Results on effective hole mass and band gap for crystals of space group Cm

Calculations with r2SCAN in the unnamed code have now been completed for 8 crystals of space group Cm, and the table presents the resulting effective hole mass and band gap. The geometries were not relaxed in the present calculations. They had been relaxed earlier with r2SCAN+D3(BJ). The mean atomic mass listed in the table is not a result of the calculations but follows directly from the chemical formula.

| crystal | hole mass (mₑ) | band gap (eV) | mean atomic mass (u) |
|---|---|---|---|
| NaHf2HO5 | 1.575 | 3.5 | 51.22 |
| NaZr2HO5 | 1.605 | 3.3 | 31.83 |
| AlGa2In3Se3S3 | 0.396 | 1.3 | 70.33 |
| Zr2SeS3 | 0.727 | 1.0 | 59.60 |
| Mo5Te2Se8 | 1.026 | 1.0 | 91.11 |
| In8TeSe6S | 0.235 | 0.8 | 97.00 |
| Zr2Se3S | 0.351 | 0.7 | 75.24 |
| GeSn2Se5S | 0.821 | 0.6 | 81.89 |

The largest band gap in the table belongs to NaHf2HO5 (3.5 eV), the smallest to GeSn2Se5S (0.6 eV). Where the mean atomic mass is higher, the band gap is usually smaller. Mo5Te2Se8 and Zr2Se3S form an exception: the higher mean atomic mass belongs to Mo5Te2Se8 (91.11 u, compared with 75.24 u), whereas its band gap (1.0 eV) is larger than that of Zr2Se3S (0.7 eV). Taking separately the 5 crystals that contain sulfur, one obtains a mean band gap of 0.9 eV. The other crystals give a mean of 2.6 eV.